The table below lists the density of states near the Fermi level and formation energy of 16 crystals of space group C2/m, as calculated with PBEsol in Quantum ESPRESSO. The mean atomic mass is included for reference. It is obtained from the formula and does not depend on the calculations.

| crystal | DOS within 0.2 eV of the Fermi level (states/eV per atom) | formation energy (eV/atom) | mean atomic mass (u) |
|---|---|---|---|
| Co4Ru | 1.5 | 0.14 | 67.4 |
| RhRu5 | 1.0 | 0.09 | 101.4 |
| Cr3Fe4 | 0.9 | 0.07 | 54.2 |
| FeNi4Pd2 | 1.2 | 0.02 | 71.9 |
| MgAl4 | 0.4 | 0.01 | 26.4 |
| CoNi2 | 1.2 | 0.00 | 58.8 |
| W3Mo5 | 0.5 | -0.01 | 128.9 |
| Ti2W3 | 1.1 | -0.06 | 129.5 |
| In2Au | 0.4 | -0.09 | 142.2 |
| TaNb4As5 | 0.6 | -0.31 | 92.7 |
| Al2Ni | 0.3 | -0.38 | 37.6 |
| Ta2Cr2CN3 | 0.4 | -0.74 | 65.0 |
| SrCaPd4As4 | 0.4 | -0.76 | 85.3 |
| La5AsN4 | 0.1 | -1.33 | 82.5 |
| Ti2Nb3N5 | 0.4 | -1.52 | 44.4 |
| Ti5CN4 | 0.3 | -1.78 | 30.7 |

A higher formation energy is, for the most part, accompanied by a higher density of states near the Fermi level. This does not hold for MgAl4 and TaNb4As5. The formation energy is 0.01 eV/atom for MgAl4 and -0.31 eV/atom for TaNb4As5, while the density of states near the Fermi level is 0.4 states/eV per atom and 0.6 states/eV per atom, so the density of states near the Fermi level of MgAl4 is lower. Taking separately the 4 crystals that contain nitrogen, one obtains a mean density of states near the Fermi level of 0.3 states/eV per atom. The other crystals give a mean of 0.8 states/eV per atom.